In the table, 8 films that contain oxygen are listed together with their band gap, ionisation energy and electron affinity, obtained from optB88-vdW calculations performed in SIESTA 5.4.2. Prior to these calculations, the structures had been relaxed using PBE.

\begin{tabular}{lrrrrr}
\hline
crystal & crystal structure & film & band gap (eV) & ionisation energy (eV) & electron affinity (eV) \\
\hline
ZrGeO4(001) & I4\_1/a & 10.7 Å & 3.50 & 7.6 & 4.07 \\
HfTiO4(001) & C2/m & 13.0 Å & 3.00 & 8.4 & 5.38 \\
Li2Nb2SO5(10-11) & – & 9 Å, S at the surface & 2.36 & 6.9 & 4.54 \\
MgZnO2(010) & Cm & 5.0 Å & 2.19 & 5.5 & 3.35 \\
SiGeO4(100) & Cmmm & 9.2 Å & 2.09 & 7.9 & 5.86 \\
BaLaGaO4(100) & I4mm & 7.9 Å & 2.05 & 4.4 & 2.39 \\
Ta2O5(010) & Cmmm & 6.6 Å & 1.80 & 5.7 & 3.89 \\
NbVO4(100) & Imm2 & 4.0 Å & 0.28 & 4.3 & 4.01 \\
\hline
\end{tabular}

In general, the electron affinity is larger where the ionisation energy is higher. This does not hold for MgZnO2(010) compared with NbVO4(100). With a higher ionisation energy, 5.5 eV versus 4.3 eV, MgZnO2(010) nonetheless has a smaller electron affinity, 3.35 eV versus 4.01 eV.